For 8 crystals of four elements, the Debye temperature and elastic constant C44 were calculated with PET-MAD-S 1.6. The calculations were done in UPET. The table shows the results.

\begin{tabular}{lrr}
\hline
crystal & elastic Debye temperature (K) & C44 (GPa) \\
\hline
Ti4AlSiN2 (P-6m2) & 714 & 146.60 \\
Hf2NbVN4 (P-6m2) & 614 & 161.35 \\
TaSi4Ge4C (R3m) & 319 & 35.64 \\
Al2Ga2InAs5 (R3m) & 319 & 32.16 \\
K3Li3AsP (R3m) & 202 & 10.00 \\
Cd6TeSe3S2 (P3m1) & 187 & 13.08 \\
MgZnHgTe3 (P3m1) & 173 & 13.61 \\
Cs2CdPbBr6 (Fm-3m) & 148 & 7.40 \\
\hline
\end{tabular}

In most cases, a higher elastic constant C44 goes with a higher Debye temperature. Comparing MgZnHgTe3 and K3Li3AsP shows an exception. The elastic constant C44 is higher for MgZnHgTe3 (13.61 GPa) than for K3Li3AsP (10.00 GPa). The Debye temperature, however, is lower for MgZnHgTe3 (173 K) than for K3Li3AsP (202 K). The elastic constant C44 ranges from 7.40 GPa for Cs2CdPbBr6 to 161.35 GPa for Hf2NbVN4.